## Overview of minimum direct gap and mean nearest-neighbour distance in sheets that contain aluminium

All 11 sheets that contain aluminium in the table were calculated in GPAW 26.7.0 with r2SCAN, and the minimum direct gap and mean nearest-neighbour distance given are the resulting values.

```json
[
  {"crystal": "AlCl3", "minimum direct gap (eV)": 6.279, "mean nearest-neighbour distance (Å)": 2.328},
  {"crystal": "AlN", "minimum direct gap (eV)": 4.179, "mean nearest-neighbour distance (Å)": 1.795},
  {"crystal": "AlS", "minimum direct gap (eV)": 3.072, "mean nearest-neighbour distance (Å)": 2.318},
  {"crystal": "AlP", "minimum direct gap (eV)": 3.032, "mean nearest-neighbour distance (Å)": 2.263},
  {"crystal": "AlBCO", "minimum direct gap (eV)": 2.568, "mean nearest-neighbour distance (Å)": 1.707},
  {"crystal": "Al2TeSe", "minimum direct gap (eV)": 2.517, "mean nearest-neighbour distance (Å)": 2.554},
  {"crystal": "Al4Se3S", "minimum direct gap (eV)": 2.435, "mean nearest-neighbour distance (Å)": 2.402},
  {"crystal": "Al3Se2S", "minimum direct gap (eV)": 2.323, "mean nearest-neighbour distance (Å)": 2.395},
  {"crystal": "AlTe", "minimum direct gap (eV)": 2.195, "mean nearest-neighbour distance (Å)": 2.614},
  {"crystal": "Al3TeSeS", "minimum direct gap (eV)": 2.151, "mean nearest-neighbour distance (Å)": 2.425},
  {"crystal": "Al6Te3SeS2", "minimum direct gap (eV)": 2.019, "mean nearest-neighbour distance (Å)": 2.456}
]
```

- Of all the entries, AlCl3 comes out with the largest minimum direct gap (6.279 eV) and Al6Te3SeS2 with the smallest minimum direct gap (2.019 eV).
- On the whole, crystals with a larger minimum direct gap have a smaller mean nearest-neighbour distance, though the trend is not strict.
- One exception is AlCl3 against AlBCO: AlCl3 has the larger minimum direct gap (6.279 eV against 2.568 eV), yet its mean nearest-neighbour distance is larger, at 2.328 Å compared with 1.707 Å.
- The mean minimum direct gap is 2.289 eV for the 5 crystals that contain selenium and 3.554 eV for all the others.